# Table: change in volume per atom, substitution energy and density of states near the Fermi level for point defects in crystals that contain titanium

Here we have 10 point defects in crystals that contain titanium. For each one the table gives the change in volume per atom, substitution energy and density of states near the Fermi level. These are calculated values, from r2SCAN runs in the unnamed plane-wave code.

```
crystal     crystal structure                      defect  change in volume (%)  substitution energy (eV)  DOS within 0.4 eV of the Fermi level (states/eV per atom)
Ti2Pd                  I4/mmm  Zr-doped, cell of 27 atoms                  1.49                       0.2                                                       0.70
TiCoSi                  P-62m  Bi-doped, cell of 27 atoms                  3.90                       3.1                                                       0.67
Ti5Si3               P6_3/mcm  Hf-doped, cell of 48 atoms                  0.91                       0.7                                                       0.64
Ti2In5                 P4/mbm  Zr-doped, cell of 28 atoms                  1.37                      -0.4                                                       0.62
Ti4O5                    I4/m   F-doped, cell of 36 atoms                  1.16                       1.3                                                       0.39
TiTaCN                    R3m   S-doped, cell of 28 atoms                  3.50                       1.6                                                       0.38
TiSiGe                   F222  Al-doped, cell of 36 atoms                  0.61                       0.1                                                       0.37
HfTi2CN2                 Imm2  Nb-doped, cell of 30 atoms                  0.77                       1.2                                                       0.34
Zr2HfTiSi4                 Pm  Sc-doped, cell of 32 atoms                 -0.01                       0.3                                                       0.33
Hf2TiC3                  Cmmm   V-doped, cell of 24 atoms                 -0.87                       1.4                                                       0.18
```

For Bi-doped TiCoSi the change in volume per atom is 3.90 %. No crystal in the table goes above that. For V-doped Hf2TiC3 it is -0.87 %, and none goes below. There is a trend here. As the density of states near the Fermi level goes up, the change in volume per atom tends to go up too. Expect some exceptions. Not every pair follows the trend. For Hf-doped Ti5Si3 the density of states near the Fermi level is 0.64 states/eV per atom and the change in volume per atom is 0.91 %. For S-doped TiTaCN they are 0.38 states/eV per atom and 3.50 %. So Hf-doped Ti5Si3 has the higher density of states near the Fermi level, but its change in volume per atom is smaller. In this table, 3 crystals contain hafnium. Their mean change in volume per atom is -0.04 %. The remaining crystals average 1.85 %.